Bulk modulus and elastic constant C13 of crystals of space group R3m that contain chlorine

Below are bulk modulus and elastic constant C13 of 13 crystals of space group R3m that contain chlorine. They come from PBEsol calculations run in the unnamed plane-wave code. These results do not tell us whether every crystal here can be made. Some of them exist only on paper.

```
crystal      bulk modulus (GPa)  C13 (GPa)
Cs2TiBr3Cl3               11.16        6.2
RbClO3                    14.46       11.4
CsClO3                    15.23       10.2
KClO3                     15.52       11.1
K2BrClO6                  16.70       11.0
Cd2SbCl                   28.45       16.6
Cd2PCl                    32.98       15.2
Ba2ClF3                   37.34       22.2
Pb2ClF3                   43.29       29.8
Sr2ClF3                   44.24       26.5
Ca2ClF3                   50.94       32.1
NaScNCl                   71.55       25.3
LiScNCl                   72.09       23.4
```

- As a tendency, a higher bulk modulus goes with a higher elastic constant C13.
- LiScNCl and Pb2ClF3 go against the tendency. The bulk modulus is higher for LiScNCl, at 72.09 GPa against 43.29 GPa. Its elastic constant C13 is still lower, at 23.4 GPa against 29.8 GPa.
- K2BrClO6 likewise runs against the tendency when compared with RbClO3. The bulk modulus of K2BrClO6 is 16.70 GPa, which is higher than the 14.46 GPa of RbClO3. Its elastic constant C13, however, is 11.0 GPa and thus lower than 11.4 GPa.